We calculated the defect formation energy and maximum gap near the Fermi level of 9 point defects in crystals that contain arsenic with PBE, running the calculations in CP2K 2026.2. The table gathers the results.

| crystal | crystal structure | defect | defect formation energy (eV) | max. gap near the Fermi level (eV) |
|---|---|---|---|---|
| Al2SbAs | Cm | As vacancy (site 1 of 2), cell of 31 atoms | 3.68 | 0.31 |
| BAs | wurtzite | B-on-As antisite, cell of 36 atoms | 2.28 | 1.01 |
| Ga2AsP | P-4m2 | As vacancy, +1% biaxial strain in the (001) plane, cell of 31 atoms | 3.21 | 0.26 |
| AlGa2As3 | I-4m2 | As vacancy (next to 4 Ga), +1% biaxial strain in the (001) plane, cell of 29 atoms | 3.26 | 0.81 |
| TaAsO5 | Pnma | As-on-Ta antisite, cell of 28 atoms | 8.91 | 1.43 |
| In4As3P | P-43m | P vacancy, cell of 31 atoms | 2.48 | 0.48 |
| Al2AsP | P-4m2 | As-on-P antisite, cell of 32 atoms | 0.30 | 1.43 |
| Al3Sb2As | P-4m2 | H interstitial, cell of 25 atoms | 1.54 | 0.68 |
| CdHgAsI | R3m | I vacancy, cell of 27 atoms | 2.05 | 0.27 |

For defect formation energy and maximum gap near the Fermi level, this table shows no clear relation. For the As vacancy in Ga2AsP, the defect formation energy is 3.21 eV and the maximum gap near the Fermi level is 0.26 eV. For the As vacancy in AlGa2As3, the defect formation energy is 3.26 eV, close to that of the As vacancy in Ga2AsP, but the maximum gap near the Fermi level is 0.81 eV. Scanning the defect formation energy column, you will find the largest value for the As-on-Ta antisite in TaAsO5, at 8.91 eV, and the smallest for the As-on-P antisite in Al2AsP, at 0.30 eV. We treat the defects as neutral, and their energies are given for atoms exchanged with the pure elements.